Calculated maximum zone-centre phonon frequency without LO shift, effective hole mass and minimum optical phonon frequency of crystals of space group R-3m

The following table gives calculated values for 11 crystals of space group R-3m: the maximum zone-centre phonon frequency without LO shift, effective hole mass and minimum optical phonon frequency, obtained with PBEsol in GPAW 26.7.0. Note on the mass column: these values follow from the formulas and are not calculated results.

| crystal | max. phonon at Γ, no LO shift (cm⁻¹) | hole mass (mₑ) | mean atomic mass (u) | min. optical phonon at Γ (cm⁻¹) |
|---|---|---|---|---|
| NaScO2 | 530.25 | 1.0 | 25.0 | 168 |
| SrPbF4 | 302.17 | 4.6 | 61.8 | 66 |
| CaPbSe2 | 196.22 | 0.3 | 101.3 | 64 |
| NaInSe2 | 201.21 | 0.6 | 73.9 | 94 |
| AgBiS2 | 250.54 | 0.2 | 95.2 | 70 |
| K4CdAs2 | 259.19 | 1.9 | 59.8 | 37 |
| SrMgSe2 | 253.13 | 0.3 | 67.5 | 116 |
| YOF | 486.61 | 2.6 | 41.3 | 137 |
| NaSbTe2 | 164.11 | 0.5 | 100.0 | 82 |
| Ca2AsCl | 237.30 | 0.6 | 47.6 | 84 |
| LaTlS2 | 237.82 | 0.4 | 101.9 | 44 |

No crystal in the table has an effective hole mass above that of SrPbF4, which is 4.6 mₑ, and none has one below that of AgBiS2, which is 0.2 mₑ. As a tendency, a higher mean atomic mass goes with a smaller effective hole mass. A few crystals may depart from it. The trend does not hold for SrPbF4 and NaScO2. Although SrPbF4 has the higher mean atomic mass, 61.8 u compared with 25.0 u, its effective hole mass of 4.6 mₑ is larger than that of NaScO2, 1.0 mₑ.